## Mean nearest-neighbour distance and density of states near the Fermi level in crystals of space group Amm2 that contain carbon

For 7 crystals of space group Amm2 that contain carbon I computed the mean nearest-neighbour distance and density of states near the Fermi level using r2SCAN as implemented in VASP. The values are collected below. Unlike the other columns, the mean atomic mass needs no calculation, since the formula fixes it.

```
crystal    mean nearest-neighbour distance (Å)  DOS within 0.2 eV of the Fermi level (states/eV per atom)  mean atomic mass (u)
Si4GeC3                                 1.9572                                                        0.1                 27.63
Ta3CN2                                  2.0940                                                        0.2                 97.15
Si7C                                    2.1431                                                        0.1                 26.08
Ta2W3C2N3                               2.1991                                                        0.2                 97.95
Ge7C                                    2.2406                                                        0.1                 65.05
Sn7C                                    2.5348                                                        0.3                105.37
Pb7C                                    2.7066                                                        0.4                182.80
```

The mean nearest-neighbour distance ranges from 1.9572 Å for Si4GeC3 to 2.7066 Å for Pb7C. There is a tendency for the mean atomic mass to be higher in crystals whose mean nearest-neighbour distance is larger, but it does not hold for every pair. An exception I find is Si7C, whose mean nearest-neighbour distance (2.1431 Å) is larger than that of Si4GeC3 (1.9572 Å) while its mean atomic mass (26.08 u) is lower than that of Si4GeC3 (27.63 u). The series Si7C 2.1431 Å, Ge7C 2.2406 Å, Sn7C 2.5348 Å, Pb7C 2.7066 Å shows the mean nearest-neighbour distance rising with each heavier element of the group.